# Table of density, volume per atom and density of states near the Fermi level for crystals of space group Imma

The density, volume per atom and density of states near the Fermi level of 10 crystals of space group Imma are given in the table. All of them were obtained from calculations with PBE in GPAW 26.7.0.

\begin{tabular}{lrrr}
\hline
crystal & density (g/cm³) & volume per atom (Å³) & DOS within 0.2 eV of the Fermi level (states/eV per atom) \\
\hline
BaZn2 & 5.2 & 28.52 & 0.669 \\
TiVMn & 6.2 & 13.77 & 0.613 \\
Sn & 7.0 & 28.17 & 0.493 \\
YNiCu & 7.2 & 16.33 & 0.698 \\
LuGaSb & 8.2 & 24.64 & 0.433 \\
ZrVW & 10.3 & 17.60 & 1.205 \\
HfVMn & 10.4 & 15.20 & 0.664 \\
TaNbV & 10.6 & 16.90 & 0.994 \\
ZnCuAu & 11.1 & 16.27 & 0.326 \\
InCuAu & 11.4 & 18.21 & 0.350 \\
\hline
\end{tabular}

If you sort the crystals by volume per atom, the density jumps around without any clear trend. Density is the mean atomic mass divided by the volume per atom. With mass in u and volume in Å³, multiply by 1.6605 to get g/cm³. If you separate out the 4 crystals that contain vanadium, their mean volume per atom is 15.87 Å³, compared with 22.02 Å³ for the rest.